The longitudinal speed of sound, elastic constant C11 and Young's modulus shown for these 11 crystals of space group R3m that contain selenium come from PET-OMAD-S calculations run in UPET 0.3.1.

| crystal | longitudinal speed of sound (km/s) | C11 (GPa) | Young's modulus (GPa) |
|---|---|---|---|
| Zn2Hg2Te3Se | 3.1 | 71 | 43.71 |
| Cd2Hg2Te3Se | 2.9 | 62 | 34.18 |
| SnPb4Te4Se | 2.9 | 70 | 52.56 |
| BeCdSeS | 4.6 | 97 | 70.64 |
| MgZnSe2 | 4.3 | 83 | 50.59 |
| Zn3Cd2Te3Se2 | 3.6 | 76 | 50.30 |
| Cd4Te2SeS | 3.4 | 70 | 40.57 |
| Hg2SeS | 3.0 | 78 | 38.58 |
| Zn4Te3Se | 3.8 | 89 | 62.31 |
| Hg5Te4Se | 2.7 | 62 | 31.33 |
| GaCdSbSe | 3.7 | 82 | 54.73 |

The highest Young's modulus is found for BeCdSeS and the lowest for Hg5Te4Se, with 70.64 GPa and 31.33 GPa. Where the elastic constant C11 is higher, the Young's modulus is usually higher as well. Hg2SeS has a higher elastic constant C11 than SnPb4Te4Se (78 GPa against 70 GPa). Its Young's modulus, at 38.58 GPa, is nevertheless lower than the 52.56 GPa of SnPb4Te4Se.